Electron affinity and ionisation energy of films with (001) faces that contain oxygen

So what's in the table: 16 films with (001) faces that contain oxygen, with electron affinity and ionisation energy for each, worked out using HSE06@PBE in GPAW. For the structures, we started from ones relaxed with PBEsol.

```
crystal	crystal structure	film	electron affinity (eV)	ionisation energy (eV)
CdSnO3(001)	C2/m	7.0 Å	6.198	8.81
SnO2(001)	P4_2/mnm	8.0 Å	5.635	7.85
GeO2(001)	P4_12_12	7.2 Å	5.608	9.42
YGaO3(001)	C2/m	18.1 Å	4.647	7.90
MgGeO3(001)	C2/c	7.6 Å	4.261	7.94
SiO2(001)	rutile	8.1 Å	3.652	8.20
MgWO4(001)	P2/c	7.4 Å	3.485	8.12
HfGeO4(001)	I4_1/a	10.5 Å	3.259	8.87
SiGeN2O(001)	P2_1	14.4 Å	3.231	7.46
AgAsO2(001)	C2	6.3 Å	2.528	6.06
LaNbO4(001)	I4_1/a	11.5 Å	2.127	8.05
ZrHfO4(001)	P2/c	7.9 Å	1.709	7.15
MgZr2O5(001)	Cmcm	5.2 Å	1.622	6.68
CsSbO2(001)	C2/c	7.1 Å	1.578	5.15
ZrO2(001)	P4_2/mnm	8.1 Å	1.417	6.39
SrO(001)	rock salt	10.3 Å	1.030	4.82
```

- There's a general trend here: the larger the electron affinity, the higher the ionisation energy, more or less.
- It doesn't hold for SnO2(001) compared with HfGeO4(001). Its electron affinity is larger (5.635 eV against 3.259 eV), yet its ionisation energy, at 7.85 eV, is lower than that of HfGeO4(001), at 8.87 eV.
- There's a further exception with MgWO4(001) and YGaO3(001). The electron affinity of YGaO3(001) (4.647 eV) is larger than that of MgWO4(001) (3.485 eV), and yet the ionisation energy of YGaO3(001), 7.90 eV, is lower than that of MgWO4(001), 8.12 eV.
- If you split off the 3 crystals that contain zirconium, their average electron affinity is 1.583 eV, compared with 3.634 eV for the others.
- The largest electron affinity in the table belongs to CdSnO3(001), at 6.198 eV, and the smallest to SrO(001), at 1.030 eV.